The table lists 6 crystals that contain sodium together with their minimum direct gaps, as calculated with PBE in VASP 6.6.1. All geometries come from an earlier relaxation with LDA. Unlike the other columns, the mean atomic mass comes straight from the formula rather than from the calculations.

```
crystal,minimum direct gap (eV),mean atomic mass (u)
Na2TaNbO6 (P4/mmm),2.1,41.6
NaAlSeS (R3m),2.5,40.3
Na2S (antifluorite),2.7,26.0
NaNbO3 (R3c),2.8,32.8
NaCNO (R3m),4.8,16.3
NaF (rock salt),6.8,21.0
```

As a rough rule here, the larger the minimum direct gap, the lower the mean atomic mass. The trend does not hold for NaNbO3 compared with Na2S. With 2.8 eV against 2.7 eV, NaNbO3 has the larger minimum direct gap, but its mean atomic mass of 32.8 u is higher than that of Na2S, which is 26.0 u. At the top end of the minimum direct gap column is NaF (6.8 eV), and at the bottom end is Na2TaNbO6 (2.1 eV).

Whether all of these crystals can be made is not something these calculations tell us, and some are known only on paper.